The table below lists the ionisation energy, minimum direct gap and electron affinity of 11 films that contain scandium, all calculated with revTPSS in VASP. The geometries were taken from an earlier relaxation with PBE.

| crystal | crystal structure | film | ionisation energy (eV) | minimum direct gap (eV) | electron affinity (eV) |
|---|---|---|---|---|---|
| LuScO3(001) | – | 12 Å, O at the surface | 6.053 | 4.054 | 2.0 |
| MgScGaO4(11-20) | R3m | 6.7 Å | 5.845 | 3.226 | 2.6 |
| ScGaN2(010) | Pmmn | 6.7 Å | 4.147 | 1.958 | 2.5 |
| Sc2GaN3(10-10) | P-3m1 | 10.9 Å | 4.266 | 1.358 | 3.2 |
| YScInN3(110) | I4mm | 9.5 Å | 3.681 | 0.780 | 2.9 |
| YSc2InN4(110) | – | 10 Å, In at the surface | 4.098 | 0.597 | 3.7 |
| Lu2Sc2SeO5(001) | – | 12 Å, Se at the surface | 4.944 | 0.527 | 4.4 |
| YSc4N5(010) | Immm | 4.6 Å | 3.154 | 0.526 | 2.6 |
| YSc2AlN4(110) | – | 10 Å, Al at the surface | 4.606 | 0.436 | 4.2 |
| YSc2In2N5(110) | I4mm | 9.4 Å | 3.787 | 0.415 | 3.4 |
| YSc2GaN4(110) | – | 10 Å, Ga at the surface | 4.714 | 0.292 | 4.4 |

In general, a larger electron affinity goes along with a smaller minimum direct gap in this set. The tendency does not hold for every pair. Lu2Sc2SeO5(001) has the larger electron affinity (4.4 eV against 3.4 eV for YSc2In2N5(110)), yet its minimum direct gap of 0.527 eV is larger than that of YSc2In2N5(110), at 0.415 eV.